# Calculated elastic constant C44, longitudinal speed of sound, estimated Vickers hardness and volume per atom of crystals of two elements

Each row of the table is one of 10 crystals of two elements. The columns give the elastic constant C44, longitudinal speed of sound, estimated Vickers hardness and volume per atom from SevenNet-0 calculations. SevenNet was used for all of them.

```
crystal,structure,C44 (GPa),longitudinal speed of sound (km/s),estimated Vickers hardness (GPa),volume per atom (Å³)
GaP,zinc blende,32,5.188,4.15,20.882
GaN,zinc blende,124,7.081,12.84,11.742
Si9C,I-4,47,7.700,5.93,18.055
SiC,zinc blende,165,10.718,17.99,10.492
InN,zinc blende,69,5.234,7.40,16.182
BN,zinc blende,312,14.100,35.92,5.927
SiGe9,R3m,16,3.806,2.40,23.287
InP,wurtzite,29,4.583,4.50,26.352
GeSn,wurtzite,11,3.285,1.81,30.010
AlP,zinc blende,39,7.415,4.63,20.840
```

The elastic constant C44 and the estimated Vickers hardness tend to go together. A higher elastic constant C44 mostly comes with a higher estimated Vickers hardness. One exception is GaP against InP. GaP has the higher elastic constant C44 (32 GPa against 29 GPa). Yet its estimated Vickers hardness is lower: 4.15 GPa against 4.50 GPa.